Below are the density of states near the Fermi level and mean nearest-neighbour distance of 11 crystals that contain tungsten. All values come from r2SCAN calculations run in GPAW.

\begin{tabular}{lrrr}
\hline
crystal & structure & DOS within 0.2 eV of the Fermi level (states/eV per atom) & mean nearest-neighbour distance (Å) \\
\hline
HfW & R-3m & 1.277 & 2.9665 \\
Tl2WCl6 & Fm-3m & 1.182 & 2.6085 \\
HfW & P4/mmm & 0.908 & 2.8232 \\
Rh6WMo & P-6m2 & 0.785 & 2.6915 \\
Nb2WMo2 & R-3m & 0.500 & 2.7534 \\
TaWMo2As4 & Pmm2 & 0.487 & 2.5601 \\
WSiAs & P4/nmm & 0.483 & 2.5673 \\
TiNbWC3 & P3m1 & 0.363 & 2.1848 \\
HfTiWSi6 & P2 & 0.233 & 2.5525 \\
WB2 & P6\_3/mmc & 0.115 & 1.9347 \\
WMoSi4 & Cmmm & 0.070 & 2.5911 \\
\hline
\end{tabular}

As a rule, the density of states near the Fermi level rises as the mean nearest-neighbour distance rises, although individual crystals deviate. The tendency does not hold for WMoSi4 and TiNbWC3. Although WMoSi4 has a larger mean nearest-neighbour distance (2.5911 Å against 2.1848 Å), its density of states near the Fermi level is lower (0.070 states/eV per atom against 0.363 states/eV per atom). At 2.9665 Å, the mean nearest-neighbour distance of HfW (R-3m) is the largest in the set. The mean nearest-neighbour distance of WB2, 1.9347 Å, is the smallest.